Computed minimum direct gaps of crystals that contain chlorine

Below are 11 crystals that contain chlorine with their minimum direct gaps. The values were calculated with HSE06@PBE, using GPAW. The geometries come from a prior relaxation with PBE. The mean atomic mass column comes from the formula, not from the calculations.

```
crystal	structure	minimum direct gap (eV)	mean atomic mass (u)
Rb2Sn2I3Cl3	Pmmm	0.66	89.54
Rb2Ge2I3Cl3	Pmmm	0.82	80.32
Cs2Sn2Br3Cl3	P4mm	1.11	84.93
Tl4Br3Cl	Cmmm	2.64	136.59
Cs2SnICl5	I4mm	2.65	76.52
Tl2SnCl6	Fm-3m	3.73	82.24
CsRbZrCl6	F-43m	5.37	58.03
La3BiCl4O4	I4mm	5.43	69.29
BaCl2	P-62m	5.89	69.41
SrCl2	rutile	6.56	52.84
CaClF	P4/nmm	7.40	31.51
```

The minimum direct gap is largest for CaClF (7.40 eV) and smallest for Rb2Sn2I3Cl3 (0.66 eV). In most cases, the crystal with the larger minimum direct gap has the lower mean atomic mass. Compare Tl4Br3Cl with Rb2Ge2I3Cl3: minimum direct gap 2.64 eV against 0.82 eV, mean atomic mass 136.59 u against 80.32 u. The minimum direct gap of Tl4Br3Cl is larger, and still its mean atomic mass is higher.